We calculated the maximum gap near the Fermi level, distance to the site's neighbours and change in volume per atom of 19 boron-doped crystals with r2SCAN, using the unnamed plane-wave code, and the results are given below.

| crystal | crystal structure | defect | max. gap near the Fermi level (eV) | mean distance to neighbours (Å) | change in volume (%) |
|---|---|---|---|---|---|
| GaSb | zinc blende | B-doped, cell of 32 atoms | 0.448 | 2.36 | −2.7 |
| SiGe | P2_1 | B-doped, cell of 32 atoms | 0.598 | 2.11 | −2.6 |
| SiSn | R3m | B-doped, cell of 30 atoms | 0.663 | 2.32 | −2.7 |
| GaCuSe2 | I-42d | B-doped, cell of 40 atoms | 0.680 | 2.12 | −2.4 |
| ZnGeAs2 | I-42d | B-doped, cell of 32 atoms | 0.826 | 2.14 | −3.2 |
| CaC2 | C2/m | B-doped, cell of 24 atoms | 1.103 | 1.36 | 1.1 |
| ZnSnP2 | I-42d | B-doped, cell of 40 atoms | 1.422 | 2.06 | −3.9 |
| Al5Ga3AsP7 | R3m | B-doped, cell of 48 atoms | 1.656 | 2.08 | −2.0 |
| SiC | P6_3mc | B-doped, cell of 48 atoms | 1.675 | 1.95 | 0.9 |
| GaP | zinc blende | B-doped, cell of 54 atoms | 1.709 | 2.08 | −1.8 |
| BaO2 | I4/mmm | B-doped, cell of 24 atoms | 2.150 | 1.29 | 3.7 |
| GaN | zinc blende | B-doped, cell of 32 atoms | 2.337 | 1.65 | −3.6 |
| ZnS | wurtzite | B-doped, cell of 36 atoms | 2.659 | 2.01 | −2.0 |
| MgGeN2 | Pna2_1 | B-doped, cell of 32 atoms | 2.931 | 1.62 | −3.1 |
| ZnGa2O4 | spinel | B-doped, cell of 56 atoms | 3.128 | 1.57 | −1.2 |
| MgZnSiO4 | Imma | B-doped, cell of 56 atoms | 3.545 | 1.85 | 0.1 |
| SiGeO4 | Cmmm | B-doped, cell of 48 atoms | 3.944 | 1.97 | 0.8 |
| SiN2 | Pa-3 | B-doped, cell of 48 atoms | 5.406 | 1.86 | −1.0 |
| SiO2 | P3_221 | B-doped, cell of 27 atoms | 6.184 | 1.46 | −3.6 |

On the whole, the maximum gap near the Fermi level fell as the distance to the site's neighbours rose, though not in every case. B-doped SiGeO4 and B-doped CaC2 went against this. B-doped SiGeO4 had the larger distance to the site's neighbours, 1.97 Å against 1.36 Å, but its maximum gap near the Fermi level, 3.944 eV, was larger than the 1.103 eV of B-doped CaC2. Averaged over the 5 crystals that contain oxygen, the maximum gap near the Fermi level was 3.790 eV, compared with 1.722 eV for the others. For maximum gap near the Fermi level, the extremes were B-doped SiO2 at 6.184 eV and B-doped GaSb at 0.448 eV.